### Worked example: distance to the site's neighbours and change in volume per atom of point defects in crystals that contain tin

We start from 16 point defects in crystals that contain tin. For each of them the table gives the distance to the site's neighbours and change in volume per atom, calculated at the HISS level with the unnamed plane-wave code.

<table>
<tr><th>crystal</th><th>crystal structure</th><th>defect</th><th>mean distance to neighbours (Å)</th><th>change in volume (%)</th></tr>
<tr><td>Cu2ZnSnSe4</td><td>I-42m</td><td>Pb-doped, cell of 40 atoms</td><td>2.62</td><td>0.44</td></tr>
<tr><td>CuSn</td><td>NiAs type</td><td>Pt-doped, cell of 32 atoms</td><td>2.68</td><td>0.40</td></tr>
<tr><td>ZnSnAs2</td><td>I-42d</td><td>Pb-doped, cell of 32 atoms</td><td>2.67</td><td>0.59</td></tr>
<tr><td>Pt2Sn3</td><td>P6_3/mmc</td><td>16.7% Ga</td><td>2.95</td><td>-3.23</td></tr>
<tr><td>Zn2Sn2SbAs3</td><td>C2</td><td>Cd-doped, cell of 32 atoms</td><td>2.65</td><td>1.34</td></tr>
<tr><td>CdSiSnO5</td><td>C2/c</td><td>Ga-doped, cell of 32 atoms</td><td>1.82</td><td>1.82</td></tr>
<tr><td>Zn2Sn2Sb3As</td><td>C2</td><td>Pb-doped, cell of 32 atoms</td><td>2.82</td><td>0.57</td></tr>
<tr><td>Mo3Sn</td><td>Pm-3n</td><td>Bi-doped, cell of 32 atoms</td><td>2.85</td><td>0.54</td></tr>
<tr><td>Ti5Sn3</td><td>P6_3/mcm</td><td>Hf-doped, cell of 32 atoms</td><td>3.21</td><td>0.79</td></tr>
<tr><td>Cu2ZnSnS4</td><td>I-4</td><td>Ge-doped, cell of 32 atoms</td><td>2.57</td><td>2.28</td></tr>
<tr><td>SrSnO3</td><td>Imma</td><td>4.17% S</td><td>2.35</td><td>3.18</td></tr>
<tr><td>SiSn6O8</td><td>F-43m</td><td>16.7% Ge</td><td>1.85</td><td>-2.17</td></tr>
<tr><td>AuSn</td><td>NiAs type</td><td>25% Y</td><td>2.92</td><td>2.29</td></tr>
<tr><td>CdSnAs2</td><td>I-42d</td><td>In-doped, cell of 32 atoms</td><td>2.61</td><td>-0.04</td></tr>
<tr><td>V3Sn</td><td>Pm-3n</td><td>4.17% Mo</td><td>2.85</td><td>0.39</td></tr>
<tr><td>CdAg2SnSe2S2</td><td>Fmm2</td><td>O-doped, cell of 32 atoms</td><td>2.27</td><td>-2.46</td></tr>
</table>

The distance to the site's neighbours is largest for Hf-doped Ti5Sn3, at 3.21 Å, and smallest for Ga-doped CdSiSnO5, at 1.82 Å. Knowing the distance to the site's neighbours of a crystal here tells us little about its change in volume per atom. Pt2Sn3 with 16.7% Ga (2.95 Å) and AuSn with 25% Y (2.92 Å) are close in distance to the site's neighbours, yet they stand well apart in change in volume per atom, at -3.23 % and 2.29 %. Among the crystals that contain oxygen, 3 in number, the distance to the site's neighbours averages 2.01 Å. The other crystals average 2.74 Å.